Below you will find 14 crystals of space group P-4m2 that contain arsenic. Their band gaps were calculated with LDA, and FLEUR was the program used. For the geometry, the structures were taken as relaxed earlier with PBEsol. The column with the mean atomic mass is worked out from the formula and is not an output of the calculations. Measured band gaps are usually larger than those calculated with LDA.

| crystal | band gap (eV) | mean atomic mass (u) |
|---|---|---|
| Ni3Pt3As2 | 0.00 | 113.9 |
| Li2Mg2AsP | 1.20 | 28.1 |
| Al2AsP | 1.12 | 40.0 |
| GaIn3As4 | 0.00 | 89.2 |
| In2AsP | 0.00 | 83.9 |
| Li2Mg2BiAs | 0.47 | 57.7 |
| In2AsN | 0.00 | 79.6 |
| Li2Zn2AsP | 0.84 | 41.8 |
| AlInAs2 | 0.50 | 72.9 |
| ZnGeAs2 | 0.00 | 72.0 |
| GaSbAs2 | 0.00 | 85.3 |
| Ga2AsP | 0.90 | 61.3 |
| AlBAs2 | 0.59 | 46.9 |
| B2SbAs | 0.79 | 54.6 |

Here is a series in which only one element moves down its group: Al2AsP 1.12 eV, Ga2AsP 0.90 eV, In2AsP 0.00 eV. The band gap drops with each step. One trend stands out: when the mean atomic mass is higher, the band gap is in most cases smaller. Exceptions do occur, such as Ga2AsP compared with AlBAs2. With 61.3 u against 46.9 u, Ga2AsP has the higher mean atomic mass, but its band gap (0.90 eV) is larger than that of AlBAs2 (0.59 eV). Compare AlInAs2 and ZnGeAs2: their mean atomic mass is nearly the same (72.9 u and 72.0 u), but their band gap differs clearly (0.50 eV and 0.00 eV). Of the crystals listed, 5 contain phosphorus. Their mean band gap is 0.81 eV, while the others have a mean of 0.26 eV.